## Crystals with the half-Heusler structure: Debye temperature, longitudinal speed of sound, density and Poisson's ratio

For 7 crystals with the half-Heusler structure, the Debye temperature, longitudinal speed of sound, density and Poisson's ratio listed here come from calculations with vdW-DF-C09, carried out in SIESTA 5.4.2.

```
crystal  elastic Debye temperature (K)  longitudinal speed of sound (km/s)  density (g/cm³)  Poisson's ratio
ZrNF                            512.35                                 7.2              6.0           0.3497
LiGaSi                          478.34                                 6.0              3.4           0.1874
HfPtSi                          307.59                                 4.8             12.0           0.3275
HfNF                            337.53                                 5.2             10.4           0.3826
LiZnP                           513.76                                 6.3              3.7           0.1869
LiZnN                           750.63                                 8.0              4.9           0.2091
LiGaGe                          362.10                                 4.8              4.6           0.2144
```

The density spans a range from 3.4 g/cm³ for LiGaSi up to 12.0 g/cm³ for HfPtSi. As a rule, crystals with a higher density here also have a higher Poisson's ratio, though the pattern is not without exceptions. HfPtSi and ZrNF go against the tendency: HfPtSi has the higher density of the two (12.0 g/cm³ against 6.0 g/cm³), while its Poisson's ratio is lower (0.3275 against 0.3497). Averaged over the 4 crystals that contain lithium, the density comes to 4.2 g/cm³. The remaining crystals average 9.5 g/cm³.